Maximum shift of a host atom, outward shift of the neighbours and gap between filled and empty levels of point defects in crystals that contain lead

This entry records maximum shift of a host atom, outward shift of the neighbours and gap between filled and empty levels for 10 point defects in crystals that contain lead. None of the values are measured: each comes from an r2SCAN calculation in the unnamed plane-wave code.

```
crystal      crystal structure                                             defect  max. shift of a host atom (Å)  mean outward shift of neighbours (Å)  gap between filled and empty levels (eV)
CaMo2PbO8                  I-4  Ca-on-Mo antisite (site 2 of 2), cell of 24 atoms                            0.6                                  0.45                                     1.899
KNaLi6Pb2O8                 P1  Pb-on-Li antisite (site 6 of 6), cell of 36 atoms                            0.5                                  0.28                                     0.000
MgPbTeSe                   R3m                Te-on-Mg antisite, cell of 28 atoms                            0.7                                  0.21                                     0.761
PbTiO3                    P4mm                Pb-on-Ti antisite, cell of 30 atoms                            0.3                                  0.16                                     1.910
ScNbPb2O6                 Amm2         O vacancy (next to 2 Sc), cell of 29 atoms                            0.2                                  0.12                                     1.255
SnPb3Se4                Pmn2_1  Pb-on-Se antisite (site 3 of 3), cell of 32 atoms                            0.4                                  0.06                                     0.000
Mg2SnPbSe4                Pmm2         Se vacancy (site 1 of 4), cell of 31 atoms                            0.4                                  0.01                                     0.566
Sn3Pb3Se5S                P3m1  Sn-on-Se antisite (site 2 of 5), cell of 36 atoms                            0.1                                  0.00                                     0.000
SnPbTeS                    R3m                        S vacancy, cell of 27 atoms                            0.1                                 −0.06                                     0.271
PbSO3                   P2_1/m          O vacancy (site 1 of 2), cell of 39 atoms                            0.2                                 −0.15                                     2.571
```

Where the maximum shift of a host atom is larger, the outward shift of the neighbours is mostly larger as well, though not in every case. The Se vacancy in Mg2SnPbSe4 goes against this: its maximum shift of a host atom is larger than that of the O vacancy in ScNbPb2O6 (0.4 Å against 0.2 Å), yet its outward shift of the neighbours is smaller (0.01 Å against 0.12 Å). Averaged over the 3 crystals that contain sulfur, the maximum shift of a host atom is 0.1 Å. For the remainder the average is 0.4 Å.